### On the mean nearest-neighbour distances of crystals that contain germanium

We consider here 9 crystals that contain germanium, whose mean nearest-neighbour distances were computed with PBE in CP2K 2026.2 and are listed in the table that follows. The mean atomic mass depends only on the formula and is therefore not a calculated quantity.

| crystal | mean nearest-neighbour distance (Å) | mean atomic mass (u) |
|---|---|---|
| SiGe3N4O2 (P1) | 1.7489 | 33.4 |
| WGeO4 (Pnna) | 1.8671 | 53.4 |
| GeC (P6_3mc) | 1.9978 | 42.3 |
| Si2Ge (C2/m) | 2.3826 | 42.9 |
| NiIrSiGe (Pmn2_1) | 2.4031 | 87.9 |
| NiPdSiGe (Pmn2_1) | 2.4129 | 66.5 |
| CuAuGe2 (Pmn2_1) | 2.5203 | 101.4 |
| W2Si3Ge (P4mm) | 2.6094 | 87.4 |
| Ta4Ge3 (R3m) | 2.8199 | 134.5 |

A larger mean nearest-neighbour distance tends to accompany a higher mean atomic mass in this table. Compare GeC with WGeO4. With 1.9978 Å against 1.8671 Å, GeC has a larger mean nearest-neighbour distance, yet its mean atomic mass of 42.3 u is lower than the 53.4 u of WGeO4. No crystal in the table exceeds Ta4Ge3 in mean nearest-neighbour distance (2.8199 Å), and none falls below SiGe3N4O2 (1.7489 Å). Although the mean nearest-neighbour distance of Si2Ge, 2.3826 Å, is close to that of NiIrSiGe, 2.4031 Å, their mean atomic masses differ markedly, at 42.9 u and 87.9 u.